**Band gap, mean nearest-neighbour distance and formation energy for a set of crystals that contain phosphorus**

The table below lists the band gap, mean nearest-neighbour distance and formation energy of 12 crystals that contain phosphorus, calculated with LDA in CP2K.

| crystal | band gap (eV) | mean nearest-neighbour distance (Å) | formation energy (eV/atom) |
|---|---|---|---|
| B4PN3 (P-43m) | 1.75 | 1.65 | -0.86 |
| YPO4 (I4_1/amd) | 5.90 | 1.66 | -3.36 |
| InB3P2N2 (P-6m2) | 0.00 | 1.85 | 0.48 |
| ScB2P3 (Cmcm) | 0.00 | 1.94 | -0.29 |
| AlIn2PN2 (Cm) | 0.00 | 2.06 | -0.41 |
| InB3P4 (P-43m) | 0.00 | 2.08 | 0.01 |
| Al2GaBP4 (Pmm2) | 0.67 | 2.23 | -0.37 |
| Al3Ga2P5 (I-4m2) | 1.45 | 2.35 | -0.55 |
| Zn2GePbP4 (I-4) | 0.55 | 2.35 | -0.12 |
| Al3GaAs2P2 (Fmm2) | 1.23 | 2.38 | -0.51 |
| Al2Sb5As5P2 (R3m) | 0.00 | 2.56 | 0.08 |
| Sn3P2 (Pn-3m) | 0.00 | 2.79 | 0.36 |

On the whole, the band gap is smaller where the formation energy is higher. Zn2GePbP4 departs from this tendency: its formation energy is higher than that of AlIn2PN2 (-0.12 eV/atom against -0.41 eV/atom), yet its band gap is larger (0.55 eV against 0.00 eV). Among these crystals, the formation energy is highest for InB3P2N2 (0.48 eV/atom) and lowest for YPO4 (-3.36 eV/atom). Band gaps calculated with LDA are usually smaller than measured values.